# Table of mean nearest-neighbour distance, elastic constant C11 and Young's modulus for crystals that contain tin

This table collects calculated values of mean nearest-neighbour distance, elastic constant C11 and Young's modulus for 12 crystals that contain tin. The calculations used GFN1-xTB as implemented in tblite.

```
crystal           mean nearest-neighbour distance (Å)  C11 (GPa)  Young's modulus (GPa)
Ge5Sn7 (P3m1)                                  2.6153         67                     36
Ge4Sn5Pb (R3m)                                 2.6237         73                     47
SiSn7 (P-43m)                                  2.6972         78                     50
SiGe3Sn6 (R3m)                                 2.6326         79                     41
GeSn4 (R-3m)                                   2.6955         86                     50
Ge7Sn (P3m1)                                   2.5056         99                     68
SiGe2Sn3 (P3m1)                                2.6236        100                     60
Si5Ge4Sn3 (P3m1)                               2.4901        104                     74
Si2Sn (P3m1)                                   2.4895        108                     79
Si2Sn (I-4m2)                                  2.5019        119                     78
Si8Ge3Sn (P3m1)                                2.4434        122                     90
Si6GeSn (R3m)                                  2.4416        136                     96
```

The mean nearest-neighbour distance ranges from 2.4416 Å for Si6GeSn to 2.6972 Å for SiSn7. Where the Young's modulus is higher, the mean nearest-neighbour distance is usually smaller. Compare SiSn7 with Ge5Sn7. The Young's modulus is 50 GPa for SiSn7 and 36 GPa for Ge5Sn7. The mean nearest-neighbour distance, however, is 2.6972 Å for SiSn7 and 2.6153 Å for Ge5Sn7, so it is larger for SiSn7.